The data cover 17 crystals of two elements. Their density of states near the Fermi level and volume per atom were computed in Quantum ESPRESSO 7.5 at the BLYP level. The mean atomic mass is not a result of the calculations. It follows from the formula.

```
crystal           mean atomic mass (u)  DOS within 0.2 eV of the Fermi level (states/eV per atom)  volume per atom (Å³)
VN (rock salt)                      32                                                      0.948                   9.1
VC (P6_3/mmc)                       31                                                      0.718                  11.0
TiH2 (fluorite)                     17                                                      0.626                   7.5
AlC (P6_3/mmc)                      19                                                      0.572                  12.1
MoB2 (P6/mmm)                       39                                                      0.549                   9.2
W4Mo (C2/m)                        166                                                      0.543                  16.6
NbC (P6_3/mmc)                      52                                                      0.485                  13.7
TiN (rock salt)                     31                                                      0.458                   9.9
VB2 (P6/mmm)                        24                                                      0.456                   8.1
TaC (P6_3/mmc)                      96                                                      0.445                  13.6
AlNi (CsCl type)                    43                                                      0.422                  12.5
ZrN (rock salt)                     53                                                      0.359                  12.6
HfN (rock salt)                     96                                                      0.326                  12.1
HfRu (CsCl type)                   140                                                      0.277                  17.7
TiC (rock salt)                     30                                                      0.151                  10.5
TiB2 (P6/mmm)                       23                                                      0.138                   8.8
ZrB2 (P6/mmm)                       38                                                      0.099                  10.6
```

- Among these crystals, the density of states near the Fermi level is highest for VN (0.948 states/eV per atom). It is lowest for ZrB2 (0.099 states/eV per atom).
- These data show no clear dependence of the mean atomic mass on the density of states near the Fermi level.
- For the 3 crystals that contain vanadium, the density of states near the Fermi level averages 0.707 states/eV per atom. For all others it averages 0.389 states/eV per atom.
- Consider the series TiN 0.458 states/eV per atom, ZrN 0.359 states/eV per atom, HfN 0.326 states/eV per atom. One element moves down its group, and the density of states near the Fermi level falls at every step.

BLYP tends to overestimate volumes slightly. Densities from BLYP are correspondingly slightly low.